I calculated band gap and mean nearest-neighbour distance for 6 sheets that contain antimony with r2SCAN+rVV10, using VASP. The results are collected in the table below.

```
crystal                     form  band gap (eV)  mean nearest-neighbour distance (Å)
Al3GaSbN3               2 layers            0.0                                2.009
ScGe2SbS5               2 layers            0.0                                2.626
GeSb2S4             single layer            0.3                                2.639
Ge2BiSbSe5          single layer            0.8                                2.803
BiSbTe2Se   parallel, Te over Te            0.8                                3.013
GeSb2Te2S2          single layer            1.0                                2.784
```

On the whole, a larger band gap goes with a larger mean nearest-neighbour distance in this table. This does not hold for GeSb2Te2S2 and BiSbTe2Se. Although GeSb2Te2S2 has the larger band gap (1.0 eV against 0.8 eV), its mean nearest-neighbour distance of 2.784 Å is smaller than that of BiSbTe2Se, 3.013 Å.